**Young's modulus and Debye temperature for a set of crystals that contain cobalt**

Table contents: Young's modulus and Debye temperature of 10 crystals that contain cobalt, from CHGNet 0.3.0 calculations performed with the chgnet package.

| crystal | Young's modulus (GPa) | elastic Debye temperature (K) |
|---|---|---|
| CdCo4HgO8 (F-43m) | 48.6 | 234.01 |
| CoGe (CsCl type) | 72.4 | 246.17 |
| CdCo2O3 (Cm) | 51.5 | 254.68 |
| Co3CuPd4O8 (R-3m) | 75.0 | 284.85 |
| ZnCoO2 (Cm) | 67.3 | 312.93 |
| NbCo3 (Cu3Au type) | 167.8 | 376.73 |
| AlCo (CsCl type) | 150.5 | 445.16 |
| Li4Co3RuO8 (R-3m) | 108.4 | 455.42 |
| Ti2CoNiO6 (R3) | 117.7 | 456.14 |
| Ca6Ti2CoNiO12 (R32) | 123.1 | 497.41 |

Crystals with a higher Young's modulus tend to have a higher Debye temperature. NbCo3 deviates from this trend: its Young's modulus (167.8 GPa) exceeds that of Ti2CoNiO6 (117.7 GPa), yet its Debye temperature (376.73 K) is lower than that of Ti2CoNiO6 (456.14 K). Mean Young's modulus: 84.5 GPa for the 7 crystals that contain oxygen, 130.2 GPa for the rest.